Formation energy and Fermi velocity of crystals with the Heusler structure that contain cobalt

The calculations cover 11 crystals with the Heusler structure that contain cobalt. They were run with PBE in GPAW. The table collects the resulting formation energy and Fermi velocity. The column for mean atomic mass comes from the chemical formula alone.

```
crystal  mean atomic mass (u)  formation energy (eV/atom)  mean Fermi velocity (×10⁵ m/s)
TiBeCo2                 43.69                      -0.427                             3.2
MgFeCo2                 49.50                       0.065                             2.5
AlFeCo2                 50.17                      -0.356                             6.4
Al2CoRu                 53.49                      -0.618                             4.6
TiMnCo2                 55.17                      -0.288                             2.9
Al2CoAg                 55.19                      -0.169                             5.2
CdFeCo2                 71.53                       0.242                             2.7
Al2CoAu                 77.47                      -0.310                             4.9
CoAg2Ru                 93.94                       0.719                             2.9
CdCo2Hg                107.72                       0.487                             1.6
Ta2CoMo                129.20                      -0.142                             3.5
```

The highest Fermi velocity in the table is that of AlFeCo2. The lowest is that of CdCo2Hg. Crystals with a higher formation energy mostly have a lower Fermi velocity. This is a tendency, not a strict rule. Al2CoAg and TiBeCo2 do not fit the tendency. Al2CoAg has a higher formation energy (-0.169 eV/atom, against -0.427 eV/atom for TiBeCo2). Its Fermi velocity is higher all the same (5.2 ×10⁵ m/s, against 3.2 ×10⁵ m/s). Among the crystals that contain aluminium, 4 in all, the mean Fermi velocity is 5.3 ×10⁵ m/s. Among the remaining ones it is 2.8 ×10⁵ m/s.